# Band gap, mean nearest-neighbour distance and formation energy of crystals that contain bromine

This table contains calculated values of band gap, mean nearest-neighbour distance and formation energy for 12 crystals that contain bromine. All calculations were done in VASP using PBE+D3(BJ).

<table>
<tr><th>crystal</th><th>structure</th><th>band gap (eV)</th><th>mean nearest-neighbour distance (Å)</th><th>formation energy (eV/atom)</th></tr>
<tr><td>CsCdBr3</td><td>cubic perovskite</td><td>0.784</td><td>3.00</td><td>−1.46</td></tr>
<tr><td>Mg2PbI3Br3</td><td>Pm</td><td>2.369</td><td>2.88</td><td>−1.34</td></tr>
<tr><td>InAuBr2</td><td>P3m1</td><td>0.000</td><td>2.85</td><td>−0.33</td></tr>
<tr><td>Cd3Br5Cl</td><td>Cm</td><td>2.718</td><td>2.74</td><td>−1.09</td></tr>
<tr><td>Sc2Bi2As3Br3</td><td>C2/m</td><td>0.000</td><td>2.74</td><td>−0.90</td></tr>
<tr><td>Hg2AsBr</td><td>R3m</td><td>0.000</td><td>2.67</td><td>−0.13</td></tr>
<tr><td>GaCuBr4</td><td>C2/m</td><td>0.368</td><td>2.56</td><td>−0.73</td></tr>
<tr><td>HfTiBr8</td><td>P2</td><td>1.734</td><td>2.48</td><td>−1.52</td></tr>
<tr><td>Zn6P3BrCl2</td><td>P31m</td><td>0.000</td><td>2.35</td><td>−0.41</td></tr>
<tr><td>TiBr2Cl2</td><td>C2</td><td>1.750</td><td>2.34</td><td>−1.52</td></tr>
<tr><td>LaVBr2N2</td><td>Pmm2</td><td>0.000</td><td>2.29</td><td>−1.11</td></tr>
<tr><td>Be2BrCl3</td><td>Cm</td><td>6.074</td><td>2.05</td><td>−1.40</td></tr>
</table>

A clear trend of the mean nearest-neighbour distance with the formation energy is not found for these crystals. CsCdBr3 has the largest mean nearest-neighbour distance (3.00 Å) and Be2BrCl3 the smallest (2.05 Å).